Table of crystals that contain lead with density and density of states near the Fermi level

What follows is a table of 8 crystals that contain lead. The density and density of states near the Fermi level in it were calculated at the PBEsol level with the unnamed code. Only the mean atomic mass is not a result of the calculations, since it is just the formula weight divided by the number of atoms.

| crystal | density (g/cm³) | DOS within 0.2 eV of the Fermi level (states/eV per atom) | mean atomic mass (u) |
|---|---|---|---|
| IrPb (NiAs type) | 16.0 | 0.519 | 199.71 |
| AuPb4 (Ccce) | 12.1 | 0.504 | 205.15 |
| SnPb3 (P6_3/mmc) | 10.6 | 0.505 | 185.08 |
| FePbO2 (P4/mmm) | 8.9 | 0.523 | 73.76 |
| SnPbSO2 (I4mm) | 7.8 | 0.345 | 77.99 |
| ZnSnPb2Te4 (P2/m) | 7.7 | 0.169 | 138.61 |
| Ge2SnPb2C (I-4m2) | 7.4 | 0.291 | 115.06 |
| Si3Sn2Pb3 (P3m1) | 7.1 | 0.423 | 117.91 |

- Density of states near the Fermi level and density broadly move in the same direction in this set: a higher density of states near the Fermi level tends to come with a higher density.
- For FePbO2 and AuPb4, the density of states near the Fermi level is 0.523 states/eV per atom and 0.504 states/eV per atom, and the density is 8.9 g/cm³ and 12.1 g/cm³. Here the crystal with the higher density of states near the Fermi level has the lower density, against the tendency.
- Averaged over the 5 crystals that contain tin, the density of states near the Fermi level comes to 0.347 states/eV per atom, compared with 0.515 states/eV per atom for the remaining ones.